## Computed formation energy, band gap and mean nearest-neighbour distance for a set of crystals of space group P6_3mc

The table below lists the formation energy, band gap and mean nearest-neighbour distance of 10 crystals of space group P6_3mc, calculated with PBEsol in VASP. The column for mean atomic mass is derived from the chemical formulae rather than from the calculations.

| crystal | formation energy (eV/atom) | mean atomic mass (u) | band gap (eV) | mean nearest-neighbour distance (Å) |
|---|---|---|---|---|
| CrAlWC | -0.14 | 68.7 | 0.0 | 2.168 |
| SrCaMg4 | -0.11 | 37.5 | 0.0 | 3.286 |
| GePb3C2 | 1.20 | 119.7 | 0.0 | 2.361 |
| Al5AsC3 | -0.04 | 27.3 | 0.0 | 2.050 |
| TaSiC2 | 0.10 | 58.3 | 0.0 | 1.956 |
| TaGeC2 | 0.39 | 69.4 | 0.0 | 2.029 |
| TaSnC2 | 0.53 | 80.9 | 0.0 | 2.100 |
| Ga3As2P | -0.32 | 65.0 | 0.7 | 2.401 |
| Al4As3P | -0.46 | 45.5 | 1.6 | 2.405 |
| Ca2SiO4 | -2.94 | 24.6 | 3.2 | 1.774 |

The data suggest an inverse tendency: where the band gap is larger, the formation energy is usually lower. Taking separately the 6 crystals that contain carbon, one finds a mean formation energy of 0.34 eV/atom for them and of -0.96 eV/atom for the rest.

Along the series TaSiC2 0.10 eV/atom, TaGeC2 0.39 eV/atom, TaSnC2 0.53 eV/atom, in which one element moves down a group of the periodic table, the formation energy rises at each step. Among the crystals in the table, GePb3C2 has the highest formation energy, at 1.20 eV/atom, and Ca2SiO4 has the lowest formation energy, at -2.94 eV/atom. It is known that PBEsol usually gives band gaps smaller than those measured.